For 10 crystals that contain titanium, we report the minimum direct gaps as obtained from calculations with LDA, run in VASP. The calculations start from crystal structures that had previously been relaxed with PBE+D3(BJ). Unlike the other columns, the mean atomic mass is not calculated in these runs. It is derived from the formula alone.

| crystal | minimum direct gap (eV) | mean atomic mass (u) |
|---|---|---|
| TiPbCl6 (R3) | 1.9 | 58.5 |
| Zr2TiSnN4Cl4 (Fmm2) | 1.2 | 45.6 |
| HfTiI8 (P2) | 1.0 | 124.2 |
| TiSn4S10 (C2/m) | 0.5 | 56.2 |
| Ti2Cd2P3Cl3 (C2/m) | 0.5 | 52.0 |
| ZrTiS6 (Pm) | 0.5 | 41.4 |
| TiBrN (Pmmn) | 0.5 | 47.3 |
| TiBr2F2 (Cmmm) | 0.5 | 49.1 |
| ZrHf2TiS8 (P2/m) | 0.4 | 62.7 |
| Hf3TiS8 (P2/m) | 0.2 | 70.0 |

In this table, the minimum direct gap and the mean atomic mass show no clear relation to each other. Among the crystals listed, the largest minimum direct gap belongs to TiPbCl6 (1.9 eV) and the smallest minimum direct gap to Hf3TiS8 (0.2 eV). The mean minimum direct gap is 1.2 eV among the 3 crystals that contain chlorine and 0.5 eV among the rest.